### Maximum zone-centre phonon frequency without LO shift, transverse speed of sound and shear modulus of crystals of four elements

The maximum zone-centre phonon frequency without LO shift, transverse speed of sound and shear modulus shown here were calculated for 19 crystals of four elements with UPET at the PET-OMat-S level.

```
crystal               max. phonon at Γ, no LO shift (cm⁻¹)  transverse speed of sound (km/s)  shear modulus (GPa)
HfWCN (P3m1)                                           723                              3.69               194.20
Hf2TiMoC4 (C2/m)                                       697                              4.23               180.37
Hf2NbCN2 (Imm2)                                        623                              3.55               146.04
Ti3Co3Si2Ge (P-6)                                      408                              3.77                88.97
ScAlGa2N4 (P-42m)                                      676                              4.09                75.98
La2TiFeO6 (Fm-3m)                                      749                              3.36                74.60
Ti4Al4NiCu3 (Pm)                                       503                              3.69                71.15
MnCoNi3Pd3 (P-4m2)                                     247                              2.66                69.40
Ca2ZrPtO6 (C2/m)                                       684                              3.20                63.59
Al4Ga3As2N5 (R3m)                                      790                              3.04                41.80
LiSnBO4 (I-4)                                          887                              3.17                41.45
Ti4Al3CoCu8 (P4/mmm)                                   277                              2.42                37.63
Ga3In4AsP6 (Cm)                                        343                              2.82                36.06
AlGa5SbAs5 (Pm)                                        347                              2.72                35.83
CaZnNiP2 (I-4m2)                                       299                              2.44                28.20
SnPb3Te2S2 (P4/mmm)                                    181                              1.77                22.14
ZnCd5Te4Se2 (P3m1)                                     179                              1.65                14.77
NaGa2CuTe4 (I-42m)                                     205                              1.54                11.49
CsRbSnI6 (F-43m)                                       150                              0.96                 3.95
```

In general, the transverse speed of sound increases with the shear modulus, though not in every case. Compare MnCoNi3Pd3 and LiSnBO4. With 69.40 GPa, the shear modulus of MnCoNi3Pd3 is higher than the 41.45 GPa of LiSnBO4, yet its transverse speed of sound, 2.66 km/s, is lower than 3.17 km/s.